Calculations with r2SCAN+rVV10 in VASP 6.6.1 provided the Fermi velocities of 6 crystals of space group R3m, which are summarized in the table below. These calculations start from structures that had previously been relaxed with r2SCAN+D3(BJ). Note on the table: the mean atomic mass follows from the formula and is not an output of the calculations.

```
crystal  mean atomic mass (u)  mean Fermi velocity (×10⁵ m/s)
NbTeS                    84.2                             2.1
NbS2                     52.3                             2.2
TaTeS                   113.5                             2.5
TaSeS                    97.3                             2.8
TaSe2                   113.0                             2.8
PtTeS                   118.2                             3.9
```

Among these crystals, PtTeS has the highest Fermi velocity (3.9 ×10⁵ m/s), while NbTeS has the lowest (2.1 ×10⁵ m/s). The Fermi velocity and the mean atomic mass tend to rise together: a higher Fermi velocity usually comes with a higher mean atomic mass. An exception is found in TaSeS and TaTeS. The Fermi velocity is 2.8 ×10⁵ m/s for TaSeS and 2.5 ×10⁵ m/s for TaTeS, so TaSeS has the higher Fermi velocity, while its mean atomic mass, 97.3 u, is lower than that of TaTeS, 113.5 u.